Computed minimum direct gap, ionisation energy and electron affinity for a set of films with (010) faces

Each row gives the minimum direct gap, ionisation energy and electron affinity of one of 7 films with (010) faces, as calculated with PBEsol+U in VASP. Structures had been relaxed with PBEsol before these calculations.

```
crystal,crystal structure,film,minimum direct gap (eV),ionisation energy (eV),electron affinity (eV)
HfTiO4(010),P2_1/m,5.8 Å,4.425,7.590,3.2
ZnCdSnO4(010),–,"10 Å, Zn at the surface",1.105,6.785,5.7
MgCdSnO4(010),–,"10 Å, Mg at the surface",1.365,6.522,5.2
CdGeSnO4(010),–,"10 Å, Ge at the surface",2.176,6.036,4.5
Li2TiO3(010),Immm,7.9 Å,3.493,6.017,2.5
Zn3SeS2(010),Imm2,11.6 Å,2.299,6.002,3.7
Cd2SnO4(010),–,"10 Å, Cd at the surface",0.704,5.967,5.3
```

Where the minimum direct gap is larger, the electron affinity is mostly smaller. HfTiO4(010) goes against this: its minimum direct gap is larger than that of Li2TiO3(010) (4.425 eV against 3.493 eV), yet its electron affinity is larger (3.2 eV against 2.5 eV).